**Results for hydrogen interstitials: maximum atomic spin moment and defect formation energy**

The table lists the calculated maximum atomic spin moment and defect formation energy of 9 hydrogen interstitials. All values were obtained with LDA in VASP.

```
crystal     crystal structure                            defect  max. spin moment of an atom (μB)  defect formation energy (eV)
Co                        fcc  H interstitial, cell of 28 atoms                             1.572                          −0.3
FeNi3              Cu3Au type  H interstitial, cell of 33 atoms                             2.718                          −0.2
BaSrTiSnO6               Pmm2  H interstitial, cell of 31 atoms                             0.369                           1.3
Li6FeNiN4                I222  H interstitial, cell of 25 atoms                             1.885                           0.4
GaAlN2                   P3m1  H interstitial, cell of 37 atoms                             0.229                           3.1
TaSbO5                     Pm  H interstitial, cell of 29 atoms                             0.343                           2.2
ZnS               zinc blende  H interstitial, cell of 33 atoms                             0.194                           2.4
Fe2Co3Ni3               P-4m2  H interstitial, cell of 33 atoms                             2.525                          −0.2
Ni                        fcc  H interstitial, cell of 28 atoms                             0.595                          −0.3
```

When the crystals are divided according to whether they contain nickel, the mean defect formation energy is −0.1 eV for the 4 that do and 1.7 eV for those that do not. The defect formation energies and maximum atomic spin moments in the table are broadly anticorrelated: crystals with a higher defect formation energy mostly show a smaller maximum atomic spin moment. One deviation from the trend is found when the H interstitial in FeNi3 is compared with the H interstitial in Co: with a higher defect formation energy (−0.2 eV against −0.3 eV), the H interstitial in FeNi3 nevertheless has a maximum atomic spin moment that is larger (2.718 μB against 1.572 μB). All defects were treated as neutral. Their energies are given for exchange of atoms with the pure elements.